Table of densities of states near the Fermi level for crystals that contain germanium

This table gives the densities of states near the Fermi level of 11 crystals that contain germanium as calculated with PBEsol in SIESTA. The structures used here had been relaxed beforehand with a different method, r2SCAN. Mean atomic masses were worked out from the formulas and do not depend on the method of calculation.

| crystal | structure | DOS within 0.2 eV of the Fermi level (states/eV per atom) | mean atomic mass (u) |
|---|---|---|---|
| Pt6Si2Ge | P-6 | 0.211 | 144.4 |
| Pd3Pt3Si2Ge | P-62m | 0.188 | 114.8 |
| HfTa2Ge6 | C222 | 0.252 | 108.5 |
| Ge3Sn | R3m | 0.054 | 84.1 |
| YGe3 | Cmcm | 0.320 | 76.7 |
| HfSi3Ge2C2 | Pm | 0.110 | 54.0 |
| TiNiSiGe | Pmn2_1 | 0.322 | 51.8 |
| Ti3Co3Si2Ge | P-6 | 0.772 | 49.9 |
| V2GeC | P6_3/mmc | 0.644 | 46.6 |
| Si3Ge2SnC2 | Pm | 0.058 | 46.5 |
| Si3GeSnC3 | Cm | 0.091 | 39.0 |

The mean atomic mass and the density of states near the Fermi level show no clear relation in this table. Close agreement in mean atomic mass between V2GeC and Si3Ge2SnC2, at 46.6 u and 46.5 u, is not matched in density of states near the Fermi level, which comes to 0.644 states/eV per atom and 0.058 states/eV per atom respectively. The density of states near the Fermi level spans from 0.054 states/eV per atom for Ge3Sn to 0.772 states/eV per atom for Ti3Co3Si2Ge.